### Table of electron affinity and band gap for sheets that contain lead

The table below lists the electron affinity and band gap of 6 sheets that contain lead, as calculated with LDA in GPAW. The geometries were taken from an earlier relaxation with r2SCAN+D3(BJ).

\begin{tabular}{lrrr}
\hline
crystal & form & electron affinity (eV) & band gap (eV) \\
\hline
ZrPbBr6 & 2 layers & 4.52 & 2.6 \\
PbF4 & 3 layers & 8.62 & 2.3 \\
PbI2 & 2 layers & 4.26 & 2.3 \\
PbO & 3 layers & 2.86 & 2.2 \\
SnPbI6 & 2 layers & 5.59 & 0.7 \\
HgPbTe2 & single layer & 4.99 & 0.5 \\
\hline
\end{tabular}

The electron affinities and band gaps in the table show no consistent connection. The electron affinities range from 2.86 eV for PbO to 8.62 eV for PbF4.